## Change in volume per atom and distance to the site's neighbours across a set of point defects in crystals that contain silver

Here we collect 10 point defects in crystals that contain silver and list their change in volume per atom and distance to the site's neighbours. All values were calculated with HSEsol, using the unnamed plane-wave code.

```json
[
  {"crystal": "Ca2In8Ag", "crystal structure": "P4/mmm", "defect": "Ge-doped, cell of 44 atoms", "change in volume (%)": -0.522, "mean distance to neighbours (Å)": 3.24},
  {"crystal": "Ag2HgSnTe2Se2", "crystal structure": "Fmm2", "defect": "Bi-doped, cell of 32 atoms", "change in volume (%)": 1.509, "mean distance to neighbours (Å)": 2.90},
  {"crystal": "In2Ag", "crystal structure": "I4/mcm", "defect": "Au-doped, cell of 24 atoms", "change in volume (%)": -0.162, "mean distance to neighbours (Å)": 2.90},
  {"crystal": "Ag", "crystal structure": "fcc", "defect": "Ru-doped, cell of 27 atoms", "change in volume (%)": -1.029, "mean distance to neighbours (Å)": 2.84},
  {"crystal": "Ag3Au", "crystal structure": "I4/mmm", "defect": "Cu-doped, cell of 32 atoms", "change in volume (%)": -0.845, "mean distance to neighbours (Å)": 2.83},
  {"crystal": "Al7AgPt5Ru2", "crystal structure": "Cm", "defect": "Ge-doped, cell of 45 atoms", "change in volume (%)": 0.002, "mean distance to neighbours (Å)": 2.82},
  {"crystal": "Ga2Ag2TeS3", "crystal structure": "C2", "defect": "Pb-doped, cell of 32 atoms", "change in volume (%)": 2.852, "mean distance to neighbours (Å)": 2.72},
  {"crystal": "BaAg2Ge2", "crystal structure": "I4/mmm", "defect": "10% Ga", "change in volume (%)": 0.187, "mean distance to neighbours (Å)": 2.64},
  {"crystal": "Ag2HgSiS4", "crystal structure": "I-42m", "defect": "Ga-doped, cell of 32 atoms", "change in volume (%)": -0.488, "mean distance to neighbours (Å)": 2.46},
  {"crystal": "Mg2AlAgS4", "crystal structure": "I-42m", "defect": "Fe-doped, cell of 64 atoms", "change in volume (%)": -0.359, "mean distance to neighbours (Å)": 2.36}
]
```

The change in volume per atom and the distance to the site's neighbours of these crystals do not follow each other in any clear way.